We calculate the densities of states near the Fermi level of 9 crystals of space group Cm with LDA, using VASP, and collect the results in the table below. A relaxation with PBE precedes these calculations and fixes the structures. The column for the mean atomic mass follows from each formula and needs no calculation.

```
crystal     mean atomic mass (u)  DOS within 0.2 eV of the Fermi level (states/eV per atom)
B3PN2                      15.24                                                       0.22
Ba2Ti2N3F3                 46.94                                                       0.26
Ta2RuCN2                   83.83                                                       0.30
Hf2Ti3B2C3                 55.82                                                       0.31
GePb4C3                   117.18                                                       0.36
Ga2Pt3Sn2                 137.44                                                       0.41
Ga2Pd3Sn2                  99.45                                                       0.42
TaW3Mo3                   145.76                                                       0.46
Ga2Ni3Sn2                  78.99                                                       0.48
```

The mean atomic mass and the density of states near the Fermi level tend to move together: where the mean atomic mass is higher, the density of states near the Fermi level is usually higher too. A comparison of GePb4C3 and Ga2Ni3Sn2 runs against this tendency. GePb4C3 has the higher mean atomic mass of the two (117.18 u against 78.99 u), while its density of states near the Fermi level (0.36 states/eV per atom) is lower than that of Ga2Ni3Sn2 (0.48 states/eV per atom). The 3 crystals that contain nitrogen have a mean density of states near the Fermi level of 0.26 states/eV per atom, and the others have one of 0.41 states/eV per atom.

Whether each crystal can be made lies outside what these calculations show, and some exist only on paper.